The table brings together 18 crystals that contain silicon and their shear modulus, Debye temperature and formation energy, every figure the result of a calculation with PET-OMat-S, run in UPET.

| crystal | shear modulus (GPa) | elastic Debye temperature (K) | formation energy (eV/atom) |
|---|---|---|---|
| SiCN2 (Pmn2_1) | 161.78 | 1139.9 | -0.06 |
| Al2PdSi2 (P-3m1) | 29.82 | 346.7 | -0.07 |
| GaCuSiSe4 (Ama2) | 20.50 | 239.3 | -0.41 |
| HfCo2Si (P4/mmm) | 65.50 | 357.1 | -0.45 |
| HfTa2Si6 (C222) | 114.07 | 484.1 | -0.45 |
| CoPd2PtSi4 (Pm) | 65.37 | 384.2 | -0.56 |
| ZrTa2Si6 (C222) | 116.53 | 522.6 | -0.48 |
| Ca6SiGeN2 (Fm-3m) | 38.47 | 437.5 | -0.70 |
| Mn3Fe3Si2 (P-6m2) | 67.17 | 455.6 | -0.25 |
| Si5Ge3Sn3C5 (R3m) | 62.69 | 466.1 | 0.47 |
| Zr3Si3N8 (P-6) | 36.86 | 422.9 | -1.14 |
| Ni3PtSi4 (Pm) | 66.80 | 417.1 | -0.52 |
| WMoSi2Ge2 (Cmmm) | 138.56 | 523.2 | -0.19 |
| TiCo2MoSi2 (Pmc2_1) | 114.70 | 578.1 | -0.69 |
| ZrTi2TaSi8 (C222) | 102.11 | 576.3 | -0.51 |
| HfTi2MoSi4 (Pm) | 89.27 | 492.1 | -0.64 |
| Ni3Pd2RuSi3 (Amm2) | 71.07 | 417.4 | -0.57 |
| HfTiSi (P-62m) | 74.47 | 387.4 | -0.72 |

The Debye temperature spans the range from 239.3 K for GaCuSiSe4 to 1139.9 K for SiCN2. Where the shear modulus is higher, the Debye temperature is usually higher as well.

The trend is not without exceptions. The shear modulus of HfTiSi is higher than that of Si5Ge3Sn3C5, 74.47 GPa compared with 62.69 GPa, but the Debye temperature of HfTiSi is lower: 387.4 K against 466.1 K. Among the 3 crystals that contain nitrogen, the mean Debye temperature comes to 666.8 K, whereas the other crystals average 443.2 K. Calculations of this kind cannot tell us whether all of these crystals can actually be made, and some of them exist only on paper.